**Oxygen-doped crystals, with calculated substitution energy, maximum gap near the Fermi level and maximum atomic spin moment**

The table listed the substitution energy, maximum gap near the Fermi level and maximum atomic spin moment of 8 oxygen-doped crystals, calculated with r2SCAN in VASP.

| crystal | crystal structure | defect | substitution energy (eV) | max. gap near the Fermi level (eV) | max. spin moment of an atom (μB) |
|---|---|---|---|---|---|
| CuCSN | P6_3mc | O-doped, cell of 32 atoms | 0.5 | 1.46 | 0.34 |
| Al5GaN6 | P31m | O-doped, cell of 36 atoms | -0.2 | 3.04 | 0.28 |
| RbBr | rock salt | O-doped, cell of 32 atoms | 3.5 | 3.61 | 0.79 |
| BN | – | O-doped, sheet, cell of 32 atoms | 2.0 | 4.86 | 0.09 |
| AlF3 | R-3c | O-doped, cell of 32 atoms | 3.8 | 5.46 | 0.74 |
| GaAl3N4 | Pm | O-doped, cell of 32 atoms | -0.3 | 2.79 | 0.13 |
| ScAlN2 | P3m1 | O-doped, cell of 36 atoms | -2.0 | 3.47 | 0.08 |
| CaF2 | fluorite | O-doped, cell of 48 atoms | 4.9 | 6.32 | 0.72 |

The substitution energy ranged from -2.0 eV for O-doped ScAlN2 to 4.9 eV for O-doped CaF2. The crystals with the larger maximum atomic spin moment generally also had the higher substitution energy. Compared with O-doped BN, O-doped Al5GaN6 had a larger maximum atomic spin moment, 0.28 μB against 0.09 μB, but a lower substitution energy, -0.2 eV against 2.0 eV, contrary to the tendency. The energies listed were for neutral defects, where atoms were exchanged with the pure elements.